Each of the 9 films that contain oxygen below is given with its ionisation energy, electron affinity and minimum direct gap. These were calculated with PBEsol in Quantum ESPRESSO 7.5.

| crystal | crystal structure | film | ionisation energy (eV) | electron affinity (eV) | minimum direct gap (eV) |
|---|---|---|---|---|---|
| ZrTiO4(100) | C2/m | 6.1 Å | 7.64 | 4.0 | 3.7 |
| Al3GaO6(11-20) | R-3 | 9.7 Å | 7.40 | 4.3 | 3.1 |
| HfTiO4(100) | P2_1 | 14.6 Å | 7.31 | 5.0 | 2.3 |
| TiO2(001) | rutile | 5.9 Å | 6.85 | 4.1 | 2.7 |
| KLaC2O6(010) | Cm | 5.2 Å | 6.25 | 2.1 | 4.2 |
| Ta2O5(010) | – | 13 Å, O at the surface | 5.65 | 4.7 | 2.0 |
| ZnCdO2(010) | Pmc2_1 | 12.0 Å | 5.63 | 5.2 | 0.4 |
| ScInO3(11-20) | P3m1 | 6.7 Å | 5.25 | 3.2 | 2.1 |
| CsRbO2(100) | Imm2 | 6.3 Å | 1.99 | 1.3 | 0.7 |

Where the ionisation energy is higher, the minimum direct gap is mostly larger as well. Compare Al3GaO6(11-20) and KLaC2O6(010). The ionisation energy is higher for Al3GaO6(11-20) (7.40 eV) than for KLaC2O6(010) (6.25 eV). The minimum direct gap is smaller for Al3GaO6(11-20) (3.1 eV) than for KLaC2O6(010) (4.2 eV). Ta2O5(010) and ZnCdO2(010) nearly match in ionisation energy, at 5.65 eV and 5.63 eV. They differ clearly in minimum direct gap, at 2.0 eV and 0.4 eV.